Table of effective hole mass, minimum direct gap and formation energy for crystals of four elements

This table holds calculated effective hole mass, minimum direct gap and formation energy for 12 crystals of four elements. The calculations used rev-vdW-DF2 and were run in VASP. The mean atomic mass in the table is not a result of the calculations. It follows from the formula of each crystal.

| crystal | hole mass (mₑ) | mean atomic mass (u) | minimum direct gap (eV) | formation energy (eV/atom) |
|---|---|---|---|---|
| Mg2SiSnSb4 (I-4) | 0.13 | 85.3 | 0.56 | -0.07 |
| WMoTe3Se (P2_1/m) | 1.72 | 123.6 | 0.89 | -0.26 |
| ZnGe2SnO4 (Cm) | 1.60 | 49.2 | 1.36 | -1.25 |
| AlB3P2N2 (P-6m2) | 0.21 | 18.7 | 0.67 | -0.13 |
| CdSnI3Br (Cm) | 0.94 | 115.3 | 2.17 | -0.88 |
| ScInAsCl (R3m) | 1.20 | 67.5 | 1.51 | -0.93 |
| Al8Te2Se3S3 (Cm) | 0.64 | 50.3 | 1.21 | -0.71 |
| GeSnBi4S8 (C2/m) | 0.48 | 91.7 | 0.59 | -0.46 |
| Ga2B2AsN3 (P-6m2) | 0.18 | 34.8 | 0.69 | 0.27 |
| WMoTeSe3 (C2/m) | 1.23 | 107.4 | 1.05 | -0.49 |
| Bi6Te3Se4S2 (C2/m) | 0.24 | 134.4 | 0.68 | -0.31 |
| Sn2SbS2I3 (Cmc2_1) | 0.92 | 100.5 | 0.67 | -0.61 |

Of the crystals in the table, CdSnI3Br has the largest minimum direct gap, at 2.17 eV, and Mg2SiSnSb4 has the smallest minimum direct gap, at 0.56 eV. Crystals with a larger minimum direct gap mostly have a lower formation energy. Against this trend, Ga2B2AsN3 has a formation energy of 0.27 eV/atom, which is higher than the -0.46 eV/atom of GeSnBi4S8, although its minimum direct gap of 0.69 eV is larger than the 0.59 eV of GeSnBi4S8. Comparing WMoTe3Se with Sn2SbS2I3 gives another exception, since for WMoTe3Se a larger minimum direct gap (0.89 eV against 0.67 eV) comes together with a formation energy that is higher (-0.26 eV/atom against -0.61 eV/atom).